This entry covers 12 films that contain cobalt. Their density of states near the Fermi level, work function and net spin moment per atom come from r2SCAN calculations run in the unnamed code. The crystal structures were relaxed with PBE before these calculations.

| crystal | crystal structure | film | DOS within 0.2 eV of the Fermi level (states/eV per atom) | work function (eV) | net moment per atom (μB) |
|---|---|---|---|---|---|
| Ga2Fe3Co5(110) | – | 10 Å, Ga at the surface | 0.341 | 4.6 | 1.6 |
| CoAu(110) | P4/mmm | 3.9 Å | 0.561 | 4.9 | 1.1 |
| CoCu(11-20) | WC type | 8.7 Å | 0.580 | 4.5 | 0.9 |
| CoAg(11-20) | R-3m | 9.5 Å | 0.604 | 4.1 | 1.0 |
| FeCo(100) | Cmmm | 5.6 Å | 0.613 | 3.8 | 2.4 |
| Fe3Co(010) | – | 8 Å, Co at the surface | 0.669 | 4.9 | 2.5 |
| Co5Ag2(0001) | – | 14 Å, Ag at the surface | 0.687 | 4.8 | 1.3 |
| FeCoPd2(110) | Pmmm | 8.8 Å | 0.700 | 4.7 | 1.5 |
| CoNiPt(11-20) | P3m1 | 6.6 Å | 0.788 | 4.7 | 1.1 |
| Co2Cu(110) | – | 8 Å, Cu at the surface | 0.817 | 4.4 | 1.2 |
| CoPd(100) | C2/m | 17.4 Å | 0.854 | 4.8 | 1.2 |
| Fe2CoNi(100) | Imm2 | 7.4 Å | 0.866 | 4.2 | 2.1 |

In this table, the net spin moment per atom and the density of states near the Fermi level show no clear relation. The net spin moment per atom ranges from 0.9 μB for CoCu(11-20) up to 2.5 μB for Fe3Co(010).